**Density, formation energy and mean nearest-neighbour distance for crystals that contain silicon**

UPET 0.3.1 was used with PET-OMat-S to calculate the density, formation energy and mean nearest-neighbour distance of the 11 crystals that contain silicon tabulated below.

```
crystal,structure,density (g/cm³),formation energy (eV/atom),mean nearest-neighbour distance (Å)
SiGe2P4,P2_1/m,3.0,0.18,2.3092
Si2GeC3,Cm,3.4,0.64,1.7442
Si3GeC2,C2,3.7,0.20,1.9968
GeSiC2,Cm,4.6,0.06,1.9151
NiPdRuSi6,I4mm,5.4,-0.31,2.4017
Ti2Ni2SiGe,R3m,5.9,-0.71,2.4111
Ni6Si2B,P-62m,7.5,-0.48,2.2321
Co3Mo3Si2GeSn,Pm,8.0,-0.11,2.3590
GdRu2Si2,I4/mmm,8.1,-0.87,2.5447
NiPt7Si8,Pm,11.5,-0.64,2.4018
LaIr3Si2,P6/mmm,12.5,-0.94,2.5976
```

As a rule, though not without exception, a higher formation energy is accompanied by a smaller mean nearest-neighbour distance in this set. Co3Mo3Si2GeSn and Ni6Si2B go against this tendency. The formation energy of Co3Mo3Si2GeSn is higher (-0.11 eV/atom compared with -0.48 eV/atom), but its mean nearest-neighbour distance, at 2.3590 Å, is larger than the 2.2321 Å of Ni6Si2B.